Below are 13 arsenic vacancies in crystals that contain phosphorus. We calculated their maximum shift of a host atom, outward shift of the neighbours and defect formation energy with MACE-MPA-0, using MACE.

```
crystal      crystal structure                                                                   defect  max. shift of a host atom (Å)  mean outward shift of neighbours (Å)  defect formation energy (eV)
Cu6As2P3Br3                 R3                               As vacancy (site 1 of 2), cell of 27 atoms                          2.039                                  -0.5                        -0.304
In4As2PN                   R3m                               As vacancy (site 1 of 2), cell of 31 atoms                          0.493                                  -0.3                         1.396
In2AsP                     R3m                               As vacancy (site 1 of 2), cell of 31 atoms                          0.491                                  -0.5                         1.759
Ga2In2AsP3                Pmm2                                             As vacancy, cell of 31 atoms                          0.596                                  -0.3                         1.940
Al2AsP                      Cm  As vacancy, −3.6% biaxial strain in the (11-20) plane, cell of 35 atoms                          0.547                                  -0.4                         2.489
Al2In2AsP3                  Cm    As vacancy, +0.5% biaxial strain in the (001) plane, cell of 31 atoms                          0.670                                  -0.3                         2.567
Nb4AsP3                     C2                                             As vacancy, cell of 31 atoms                          0.050                                   0.0                         2.696
Al5InAs5P                   Cm                               As vacancy (site 5 of 5), cell of 35 atoms                          0.935                                  -0.3                         2.705
Al2Ga2As3P                P3m1                     As vacancy (next to 1 Al and 3 Ga), cell of 31 atoms                          0.338                                  -0.2                         2.988
Al4Sb2AsP                  R3m                                             As vacancy, cell of 31 atoms                          1.561                                  -0.5                         3.037
B3SbAsP                   P3m1                                             As vacancy, cell of 23 atoms                          0.953                                   0.8                         3.041
Al4SbAs2P                  R3m                               As vacancy (site 2 of 2), cell of 31 atoms                          1.645                                  -0.5                         3.044
Al8As5P3                    Cm                               As vacancy (site 1 of 5), cell of 31 atoms                          0.400                                  -0.3                         3.315
```

Of all crystals in the table, the As vacancy in Al8As5P3 has the highest defect formation energy (3.315 eV). The As vacancy in Cu6As2P3Br3 has the lowest defect formation energy (-0.304 eV). Plot outward shift of the neighbours against defect formation energy for these crystals. The points show no clear pattern. Split the table into two groups. The 7 crystals that contain aluminium have a mean defect formation energy of 2.878 eV. The rest have a mean of 1.755 eV. Similar defect formation energy does not mean similar outward shift of the neighbours. The As vacancy in Al2Ga2As3P has 2.988 eV and the As vacancy in B3SbAsP has 3.041 eV. But the outward shift of the neighbours is -0.2 Å for the As vacancy in Al2Ga2As3P and 0.8 Å for the As vacancy in B3SbAsP. Each defect is neutral. Its energy counts atoms that are exchanged with the pure elements.